## Table of density and elastic constant C13: crystals of three elements

For 8 crystals of three elements, the following table gives the density and elastic constant C13. All values were calculated with r2SCAN, using the unnamed plane-wave code.

<table>
<tr><th>crystal</th><th>density (g/cm³)</th><th>C13 (GPa)</th></tr>
<tr><td>TaW2C3 (P-6m2)</td><td>15.06</td><td>159.2</td></tr>
<tr><td>HfNb3N4 (P-6m2)</td><td>9.80</td><td>152.1</td></tr>
<tr><td>ZrIrP2 (P4/nmm)</td><td>8.97</td><td>102.6</td></tr>
<tr><td>NbVMo (I4mm)</td><td>8.53</td><td>147.8</td></tr>
<tr><td>TaSiC2 (P-4m2)</td><td>7.84</td><td>144.6</td></tr>
<tr><td>V2AlFe3 (P4/mmm)</td><td>7.05</td><td>128.8</td></tr>
<tr><td>Al3InO6 (R-3)</td><td>4.82</td><td>74.9</td></tr>
<tr><td>LiNbCl3 (P6_3/mmc)</td><td>2.43</td><td>12.2</td></tr>
</table>

There is a tendency for elastic constant C13 and density to go together: a higher elastic constant C13 generally comes with a higher density. An exception is TaSiC2: its elastic constant C13 is higher than that of ZrIrP2 (144.6 GPa against 102.6 GPa), yet its density is lower (7.84 g/cm³ against 8.97 g/cm³). No crystal in the table exceeds TaW2C3 in density, which reaches 15.06 g/cm³ there, and none falls below LiNbCl3, at 2.43 g/cm³.